# Crystals of space group P-4m2 that contain antimony compared by density and mean nearest-neighbour distance

For 12 crystals of space group P-4m2 that contain antimony we tabulate the density and mean nearest-neighbour distance. These are computed results, obtained with LDA using GPAW. The column of mean atomic masses needs no calculation, since it comes straight from the formula.

```
crystal     density (g/cm³)  mean nearest-neighbour distance (Å)  mean atomic mass (u)
B2SbP                  5.14                                2.048                 43.59
BSbP2                  4.67                                2.173                 48.63
Ga2SbN                 6.21                                2.181                 68.80
In2SbN                 6.67                                2.346                 91.35
Al2SbP                 3.59                                2.453                 51.67
NbVFe2Sb2              8.69                                2.487                 83.18
In2SbP                 5.52                                2.612                 95.59
Mg2NiAgSb2             6.52                                2.616                 76.45
Al3GaSb4               4.70                                2.634                 79.71
LuYNi2Sb2              8.90                                2.660                104.13
InAlSb2                5.23                                2.682                 96.33
LuYPt2Sb2             11.21                                2.778                149.59
```

For the mean nearest-neighbour distance, the extremes are LuYPt2Sb2 (2.778 Å) and B2SbP (2.048 Å), the former being the largest and the latter the smallest. There is a tendency, rather than a strict rule, for a higher mean atomic mass to accompany a larger mean nearest-neighbour distance. The trend does not hold for In2SbN and Mg2NiAgSb2. Although the mean atomic mass of In2SbN is higher (91.35 u against 76.45 u), its mean nearest-neighbour distance of 2.346 Å is smaller than the 2.616 Å of Mg2NiAgSb2.